Change in volume per atom, substitution energy and density of states near the Fermi level for point defects in crystals that contain carbon

For 12 point defects in crystals that contain carbon we ran PBE calculations in the unnamed plane-wave code. The table shows the resulting change in volume per atom, substitution energy and density of states near the Fermi level.

```
crystal,crystal structure,defect,change in volume (%),substitution energy (eV),DOS within 0.4 eV of the Fermi level (states/eV per atom)
Ti3WC4,R-3m,"Zr-doped, cell of 32 atoms",1.790,0.5,0.3
HfTa2Nb2C5,R3m,"N-doped, cell of 30 atoms",-0.111,-0.8,0.3
Ti3Al2Mo3C4,P3m1,"Nb-doped, cell of 48 atoms",0.434,-0.6,0.4
NbSiC2,P3m1,"Mo-doped, cell of 32 atoms",-0.840,0.7,0.3
TiTa3C4,Pmmm,"Nb-doped, cell of 32 atoms",0.026,0.1,0.3
Ta2Nb3C5,R-3m,"W-doped, cell of 40 atoms",-0.346,1.7,0.4
Nb2CN,Imm2,"S-doped, cell of 32 atoms",2.659,0.9,0.5
La2C3,I-43d,"N-doped, cell of 40 atoms",-0.248,-1.2,0.6
GeSn2C,Cm,"Ga-doped, cell of 36 atoms",-1.628,-0.6,0.1
SnC,P3m1,"O-doped, cell of 24 atoms",1.581,-1.9,0.1
Ti3NbAl2C2,P3m1,"S-doped, cell of 32 atoms",2.329,0.7,0.4
TiNbInC,P-6m2,"N-doped, cell of 32 atoms",-0.422,-1.1,0.4
```

We do not see any clear link between change in volume per atom and density of states near the Fermi level for these crystals. S-doped Nb2CN comes out on top in change in volume per atom, at 2.659 %, while Ga-doped GeSn2C sits at the bottom with −1.628 %.

For the defect energies, atoms are exchanged with the pure elements, and the defects are neutral.